The table below lists the bulk modulus, volume per atom, formation energy and shear modulus of 9 crystals that contain germanium, all calculated with PBEsol in the unnamed code.

```
crystal            bulk modulus (GPa)  volume per atom (Å³)  formation energy (eV/atom)  shear modulus (GPa)
Ti2GeSnO8 (Pmmm)                  217                10.601                      -2.391                107.3
Co2SiGe (P2_1)                    211                11.225                      -0.490                105.0
Pd6Si2Ge (P-6)                    189                14.161                      -0.715                 52.5
Ga2GeO5 (C2/c)                    164                11.097                      -1.819                 62.5
LaYGe2O7 (C2)                     112                14.662                      -2.642                 33.3
Si2Ge (Cm)                         85                20.854                       0.010                 58.4
Zn2Ge2Sb3P (C2)                    58                25.702                      -0.011                 32.5
BaAg2GeSe4 (I222)                  39                25.858                      -0.699                 14.3
GeO2 (P4_12_12)                    18                14.876                      -1.653                 23.4
```

As a rule, crystals with a higher bulk modulus have a smaller volume per atom, though there are exceptions. Not every pair follows this. The volume per atom of Zn2Ge2Sb3P (25.702 Å³) is larger than that of GeO2 (14.876 Å³), even though Zn2Ge2Sb3P has a higher bulk modulus, 58 GPa against 18 GPa.